# Films that contain sulfur: band gap, surface energy, electron affinity and ionisation energy

For 9 films that contain sulfur, the table gives the band gap, surface energy, electron affinity and ionisation energy as calculated with r2SCAN using GPAW.

| crystal | crystal structure | film | band gap (eV) | surface energy (J/m²) | electron affinity (eV) | ionisation energy (eV) |
|---|---|---|---|---|---|---|
| BaAg2SnS4(010) | I222 | 7.1 Å | 2.03 | 0.275 | 3.89 | 5.93 |
| NaHS(100) | P2_1/m | 11.3 Å | 3.61 | 0.322 | 1.55 | 5.16 |
| BaCSNCl(010) | P2_1/m | 9.3 Å | 4.50 | 0.307 | 1.43 | 5.93 |
| CrCuS2(11-20) | R3m | 6.9 Å | 0.21 | 0.763 | 4.96 | 5.16 |
| CdHgS2(11-20) | R3m | 4.1 Å | 1.92 | 0.297 | 4.04 | 5.97 |
| Cd3Se2S(100) | Imm2 | 4.3 Å | 2.32 | 0.333 | 3.73 | 6.05 |
| MgS(001) | rock salt | 10.4 Å | 3.61 | 0.489 | 2.20 | 5.81 |
| BaMoS4(001) | I4_1/a | 8.1 Å | 1.59 | 0.183 | 4.45 | 6.04 |
| BeS(110) | zinc blende | 10.3 Å | 3.44 | 0.704 | 3.33 | 6.78 |

The band gap ranges from 0.21 eV for CrCuS2(11-20) to 4.50 eV for BaCSNCl(010). Where the electron affinity is larger, the band gap is usually smaller.